## Calculated density of states near the Fermi level, volume per atom and density of crystals of space group Fddd

The table below holds 8 crystals of space group Fddd. Its columns give the density of states near the Fermi level, volume per atom and density. The values come from calculations with PBEsol in SIESTA. Note the difference in origin: the mean atomic mass is set by the formula, while the other values are calculated.

| crystal | DOS within 0.2 eV of the Fermi level (states/eV per atom) | volume per atom (Å³) | mean atomic mass (u) | density (g/cm³) |
|---|---|---|---|---|
| ZrSb2 | 0.64 | 22.99 | 111.58 | 8.06 |
| ZrSn2 | 0.36 | 22.43 | 109.55 | 8.11 |
| Nb | 1.12 | 17.90 | 92.91 | 8.62 |
| HfSi2 | 0.30 | 15.76 | 78.22 | 8.24 |
| ZrGa2 | 0.73 | 18.09 | 76.89 | 7.06 |
| ZrAl2 | 0.83 | 18.56 | 48.40 | 4.33 |
| VSi2 | 0.49 | 12.49 | 35.70 | 4.75 |
| TiSi2 | 0.36 | 13.84 | 34.68 | 4.16 |

The mean atomic mass and the density tend to go together. A higher mean atomic mass mostly comes with a higher density. One exception is ZrSb2 against Nb. ZrSb2 has the higher mean atomic mass (111.58 u against 92.91 u). Yet its density is lower: 8.06 g/cm³ against 8.62 g/cm³. Density is mean atomic mass divided by volume per atom. ZrSb2 has the heavier atoms. But its volume per atom is 22.99 Å³, compared with 17.90 Å³ for Nb. That larger volume makes ZrSb2 the less dense crystal. The range of the density runs from 4.16 g/cm³ for TiSi2 to 8.62 g/cm³ for Nb.